The table below holds Debye temperature, elastic constant C11 and elastic constant C44 for 7 crystals of four elements. All values were calculated with SevenNet-0 using SevenNet 0.13.0.

```
crystal    structure  elastic Debye temperature (K)  C11 (GPa)  C44 (GPa)
HfNb2CN2        P3m1                         467.82      422.9        131
YTaGe2O8         I-4                         479.60      344.0         53
HfVMoC2          R3m                         407.36      338.9         68
TaWMoAs3        P3m1                         269.89      198.6         75
MgZnCd2O4      P-4m2                         316.92      159.5         43
ZnAgAsO4         I-4                         252.16       77.4         22
AlGaCdS4         I-4                         275.33       49.9         28
```

In most rows a higher Debye temperature goes with a higher elastic constant C11. Counterexample: Debye temperature of YTaGe2O8 is higher than that of HfNb2CN2 (479.60 K, 467.82 K), yet the elastic constant C11 of YTaGe2O8 is lower (344.0 GPa, 422.9 GPa). Range of Debye temperature: from 252.16 K for ZnAgAsO4 to 479.60 K for YTaGe2O8.